# Results for point defects in crystals that contain aluminium: gap between filled and empty levels and maximum atomic spin moment

The following table holds the gap between filled and empty levels and maximum atomic spin moment of 15 point defects in crystals that contain aluminium. Each value was obtained from an mBJ calculation in VASP 6.6.1. The crystal structures had been relaxed beforehand with a different method, PBEsol.

<table>
<tr><th>crystal</th><th>crystal structure</th><th>defect</th><th>gap between filled and empty levels (eV)</th><th>max. spin moment of an atom (μB)</th></tr>
<tr><td>Al3GaO6</td><td>R3</td><td>Zn-doped, cell of 40 atoms</td><td>0.000</td><td>0.13</td></tr>
<tr><td>AlInP2</td><td>P-4m2</td><td>In vacancy, cell of 31 atoms</td><td>0.000</td><td>0.12</td></tr>
<tr><td>YScAlN3</td><td>P3m1</td><td>Zn-doped, cell of 24 atoms</td><td>0.000</td><td>0.13</td></tr>
<tr><td>Y3AlO6</td><td>R3</td><td>Zn-doped, cell of 40 atoms</td><td>0.000</td><td>0.17</td></tr>
<tr><td>AlBP2</td><td>P-4m2</td><td>Si-doped, cell of 32 atoms</td><td>0.179</td><td>0.17</td></tr>
<tr><td>YSc2Al3N6</td><td>C2</td><td>N interstitial, cell of 37 atoms</td><td>0.327</td><td>0.25</td></tr>
<tr><td>Sc2AlN3</td><td>Immm</td><td>Hg-doped, −1.5% biaxial strain in the (001) plane, cell of 30 atoms</td><td>0.446</td><td>0.17</td></tr>
<tr><td>Y2ScAlN4</td><td>P-42m</td><td>Sc vacancy, cell of 31 atoms</td><td>0.598</td><td>0.48</td></tr>
<tr><td>Sc2AlGaO6</td><td>R3</td><td>Pb-doped, cell of 40 atoms</td><td>0.775</td><td>0.29</td></tr>
<tr><td>AlGa2P2N</td><td>Imm2</td><td>P interstitial, cell of 31 atoms</td><td>0.882</td><td>0.29</td></tr>
<tr><td>Al2GaInSe6</td><td>P1</td><td>16.7% Ti</td><td>1.072</td><td>0.81</td></tr>
<tr><td>AlBN2</td><td>Pm</td><td>N interstitial, cell of 33 atoms</td><td>1.206</td><td>0.47</td></tr>
<tr><td>AlInO3</td><td>R32</td><td>In vacancy, cell of 39 atoms</td><td>1.414</td><td>0.68</td></tr>
<tr><td>AlBO3</td><td>R-3c</td><td>Ge-doped, cell of 40 atoms</td><td>2.018</td><td>0.47</td></tr>
<tr><td>Al2CoO4</td><td>spinel</td><td>Mn-doped, cell of 28 atoms</td><td>4.093</td><td>4.46</td></tr>
</table>

Of all crystals in the table, Mn-doped Al2CoO4 has the largest maximum atomic spin moment, at 4.46 μB. The smallest maximum atomic spin moment belongs to the In vacancy in AlInP2, at 0.12 μB. Where the maximum atomic spin moment is larger, the gap between filled and empty levels is usually larger too. Al2GaInSe6 with 16.7% Ti and Ge-doped AlBO3 form an exception. The maximum atomic spin moment of Al2GaInSe6 with 16.7% Ti (0.81 μB) is larger than that of Ge-doped AlBO3 (0.47 μB). Even so, the gap between filled and empty levels of Al2GaInSe6 with 16.7% Ti (1.072 eV) is smaller than that of Ge-doped AlBO3 (2.018 eV).